Here we compare mean nearest-neighbour distance and band gap for 13 crystals of space group R3. The values come from calculations with PBEsol, run in VASP.

```
crystal,mean nearest-neighbour distance (Å),band gap (eV)
Cu3AuPd2Sn6,2.6216,0.000
MgCu2WO6,1.9509,0.000
Co7NiSi8,2.3025,0.000
Ti2RuBiO6,2.0133,0.000
Ga5InAs6,2.4637,0.172
LaScFeBiO6,2.0729,0.769
V2AgHO6,1.6936,1.015
CaZn5O6,1.9877,1.130
MnCdAg2Cl6,2.5282,1.377
LuGa2InO6,1.9912,2.541
MgTi2ZnO6,1.8910,3.062
Zr3HfZn4O12,2.0094,3.634
LaYSc2O6,2.1370,4.097
```

Of all the crystals here, Cu3AuPd2Sn6 has the largest mean nearest-neighbour distance. Its value is 2.6216 Å. The smallest mean nearest-neighbour distance is that of V2AgHO6, 1.6936 Å. Compare band gap with mean nearest-neighbour distance. No clear pattern emerges in this table. Measured band gaps are usually larger than those calculated with PBEsol.